For 12 crystals of space group C2, the table reports the Poisson's ratio, mean nearest-neighbour distance and Young's modulus, computed at the PBE+D3(BJ) level in VASP.

| crystal | Poisson's ratio | mean nearest-neighbour distance (Å) | Young's modulus (GPa) |
|---|---|---|---|
| BiSbBr6 | 0.28 | 2.835 | 14.5 |
| TiCdCl6 | 0.30 | 2.391 | 15.7 |
| AlGaCl6 | 0.27 | 2.338 | 28.4 |
| SeS2 | 0.24 | 2.134 | 28.6 |
| Hg3SeS2 | 0.26 | 2.438 | 35.7 |
| CuAuO4F2 | 0.31 | 1.630 | 35.9 |
| Se5S | 0.23 | 2.354 | 40.2 |
| TeSe11 | 0.23 | 2.464 | 46.3 |
| TeSe5 | 0.23 | 2.490 | 47.0 |
| Te2S | 0.24 | 2.560 | 51.3 |
| SiGe3C2O4 | 0.19 | 1.785 | 127.2 |
| Si3GeC2O4 | 0.19 | 1.729 | 136.8 |

BiSbBr6 shows the largest mean nearest-neighbour distance in the set, 2.835 Å, while CuAuO4F2 shows the smallest, 1.630 Å. No systematic connection between the mean nearest-neighbour distance and the Young's modulus is apparent in these data.